**Data on crystals that contain yttrium: maximum zone-centre phonon frequency without LO shift, volume per atom and density**

For 11 crystals that contain yttrium, the maximum zone-centre phonon frequency without LO shift, volume per atom and density given here were obtained from PBEsol calculations carried out with VASP 6.6.1.

| crystal | max. phonon at Γ, no LO shift (cm⁻¹) | volume per atom (Å³) | density (g/cm³) |
|---|---|---|---|
| YPb2 (P6/mmm) | 97.04 | 28.729 | 9.697 |
| YAgSb2 (P4/nmm) | 168.80 | 23.450 | 7.794 |
| YTaO4 (P2/c) | 802.69 | 12.110 | 7.630 |
| YSe (rock salt) | 213.04 | 23.044 | 6.049 |
| YGa (Cmcm) | 204.84 | 23.151 | 5.689 |
| Y2MgO4 (I4/mmm) | 861.54 | 11.785 | 5.357 |
| Y2AlGaO6 (P-6m2) | 809.87 | 11.979 | 5.136 |
| YGaAs2 (P-4m2) | 224.29 | 27.718 | 4.620 |
| YAlB2N4 (R3m) | 1103.55 | 9.487 | 4.234 |
| Li2YB2C (I4/mmm) | 1403.85 | 12.532 | 3.013 |
| YAlP2 (P3m1) | 400.85 | 25.148 | 2.936 |

In general, a higher maximum zone-centre phonon frequency without LO shift goes along with a lower density in this set. Y2MgO4 and YAlP2 go against this: Y2MgO4 has the higher maximum zone-centre phonon frequency without LO shift of the two (861.54 cm⁻¹ against 400.85 cm⁻¹), yet its density is higher (5.357 g/cm³ against 2.936 g/cm³). A further exception concerns YTaO4 and YGa: YTaO4 has the higher maximum zone-centre phonon frequency without LO shift of the two, 802.69 cm⁻¹ against 204.84 cm⁻¹, yet its density is higher than that of YGa, with 7.630 g/cm³ compared with 5.689 g/cm³. At one end of the range stands YPb2, whose density of 9.697 g/cm³ is the highest in the table, and at the other end YAlP2, with 2.936 g/cm³. Among the 3 crystals that contain aluminium, the density averages 4.102 g/cm³, whereas the others give a mean of 6.231 g/cm³. Whether every crystal listed here can be made is not something these calculations reveal, and some are known only as computed structures.